For this part of the work we calculated the lattice thermal conductivity at 300 K, maximum zone-centre phonon frequency without LO shift and longitudinal speed of sound of 10 crystals that contain indium, using PET-OMat-S+D3(BJ) as implemented in UPET, and the results are collected in the table below.

```
crystal,structure,lattice thermal conductivity at 300 K (W/(m K)),"max. phonon at Γ, no LO shift (cm⁻¹)",longitudinal speed of sound (km/s)
CuInS2,P-4m2,10,305.83,4.677
GaInP2,P3m1,39,366.49,5.178
InP,zinc blende,66,296.24,4.686
GaInBP3,P3m1,9,725.60,5.467
Ga4In3P7,R3m,28,376.86,5.258
Ga4In3As7,R3m,12,259.97,4.280
AlGaIn2As4,P-4m2,16,353.45,4.463
InN,wurtzite,113,554.86,5.478
Ga5InP6,P3m1,40,387.61,5.621
Ga5InAs6,P3m1,14,268.35,4.533
```

Among these crystals, Ga5InP6 has the highest longitudinal speed of sound, at 5.621 km/s, while Ga4In3As7 has the lowest, at 4.280 km/s. Looking across the table, the maximum zone-centre phonon frequency without LO shift and the longitudinal speed of sound mostly move together, so that a higher maximum zone-centre phonon frequency without LO shift usually comes with a higher longitudinal speed of sound. Against this trend, GaInBP3 combines a higher maximum zone-centre phonon frequency without LO shift than Ga5InP6 (725.60 cm⁻¹ versus 387.61 cm⁻¹) with a longitudinal speed of sound that is lower (5.467 km/s versus 5.621 km/s). A further exception appears in the comparison of AlGaIn2As4 with InP, where the higher maximum zone-centre phonon frequency without LO shift belongs to AlGaIn2As4 (353.45 cm⁻¹ as opposed to 296.24 cm⁻¹) even though the longitudinal speed of sound of AlGaIn2As4, 4.463 km/s, is lower than that of InP, 4.686 km/s. If we group together the 3 crystals that contain arsenic, their mean longitudinal speed of sound comes to 4.425 km/s, while the other crystals average 5.195 km/s.